Ionisation energy and minimum direct gap for single layers

Calculated ionisation energy and minimum direct gap for 18 single layers are given in the table. The calculations used TPSS as implemented in VASP 6.6.1. Structural relaxation was carried out separately, with PBEsol, prior to these calculations.

| crystal | ionisation energy (eV) | minimum direct gap (eV) |
|---|---|---|
| PbS | 4.4 | 1.745 |
| SnS | 4.5 | 1.490 |
| GeS | 4.5 | 1.542 |
| InI | 4.7 | 2.099 |
| As2Te3 | 4.7 | 0.894 |
| InBr | 4.9 | 2.424 |
| As2Se3 | 5.1 | 0.957 |
| InCl | 5.2 | 2.829 |
| PdSeO3 | 5.3 | 1.516 |
| Sb2S3 | 5.4 | 1.439 |
| As2S3 | 5.5 | 1.212 |
| BiPS3 | 5.6 | 1.066 |
| BiSbS3 | 5.8 | 1.667 |
| BiAsS3 | 5.9 | 1.558 |
| Bi2S3 | 5.9 | 1.717 |
| In2S3 | 5.9 | 2.038 |
| GaBiS3 | 6.1 | 2.052 |
| PbSeO3 | 6.3 | 1.634 |

The highest ionisation energy in the table belongs to PbSeO3 (6.3 eV), and the lowest to PbS (4.4 eV). Comparing the minimum direct gap with the ionisation energy across the table, no consistent relation emerges.